The formation energy and band gap of crystals of space group Cmcm that contain oxygen

The following table gathers calculated formation energy and band gap for 8 crystals of space group Cmcm that contain oxygen. The calculations were performed in Quantum ESPRESSO 7.5 at the PBE level. Unlike the other columns, the mean atomic mass is fixed by the formula alone and was not calculated.

```
crystal	formation energy (eV/atom)	band gap (eV)	mean atomic mass (u)
LaY2NbO7	-3.3171	3.006	47.4
CaIrS2O	-1.0956	0.000	62.5
BaCdSeO	-1.5380	1.048	86.2
CaCoSO	-1.3945	0.000	36.8
MnSO4	-1.4263	1.571	25.2
BaCoSO	-1.4532	0.000	61.1
Y3NbO7	-3.3115	2.889	42.9
SrTi2PbO6	-2.7186	1.546	48.7
```

- Taken as a whole, the table shows the formation energy decreasing as the band gap increases, albeit not in every case.
- The tendency does not hold for MnSO4 and BaCdSeO. Although the band gap of MnSO4 is larger (1.571 eV as against 1.048 eV), its formation energy of -1.4263 eV/atom is higher than the -1.5380 eV/atom of BaCdSeO.
- A similar band gap does not guarantee a similar formation energy: MnSO4 (1.571 eV) and SrTi2PbO6 (1.546 eV) have formation energies of -1.4263 eV/atom and -2.7186 eV/atom respectively.